### Calculated mean nearest-neighbour distance and surface energy for films that contain tin

Here are mean nearest-neighbour distance and surface energy for 13 films that contain tin. All values come from PET-OMat-S calculations run in UPET 0.3.1.

```
crystal            crystal structure    film  mean nearest-neighbour distance (Å)  surface energy (J/m²)
TiCo2Sn(110)                 Heusler   8.5 Å                                 2.48                   1.54
GeSn(100)                       C2/m  10.7 Å                                 2.73                   0.35
SnSb(001)                  rock salt   9.3 Å                                 3.03                   0.24
Sn2Pb3S5(010)                   C2/m   6.3 Å                                 2.68                   0.46
GaSn(10-10)                NiAs type   7.6 Å                                 2.79                   0.43
TlSn2SbO6(010)                  Amm2   5.8 Å                                 2.04                   0.28
LiNi2Sn(110)                 Heusler   4.2 Å                                 2.54                   0.91
GeSn4Te5(100)                     I4   9.8 Å                                 2.93                   0.19
Si6SnC(11-20)                    R3m  11.3 Å                                 2.14                   0.93
Si2GeSnC2(100)                  Imm2   6.2 Å                                 2.02                   1.45
SiSnC2(11-20)                 P6_3mc   5.0 Å                                 1.85                   1.69
Si3GeSn2C4(11-20)               P3m1   3.4 Å                                 1.93                   0.90
CuAuSn2(11-20)                 P-3m1   6.5 Å                                 2.68                   0.68
```

On the whole, crystals with a larger mean nearest-neighbour distance have a lower surface energy, though not every pair follows this. Compare TiCo2Sn(110) with Si3GeSn2C4(11-20): mean nearest-neighbour distance is 2.48 Å and 1.93 Å, surface energy is 1.54 J/m² and 0.90 J/m². So TiCo2Sn(110) has the larger mean nearest-neighbour distance but the higher surface energy. Of all crystals in the table, SnSb(001) has the largest mean nearest-neighbour distance (3.03 Å) and SiSnC2(11-20) the smallest mean nearest-neighbour distance (1.85 Å). TlSn2SbO6(010) and Si2GeSnC2(100) have nearly the same mean nearest-neighbour distance (2.04 Å and 2.02 Å) but clearly different surface energies: 0.28 J/m² and 1.45 J/m².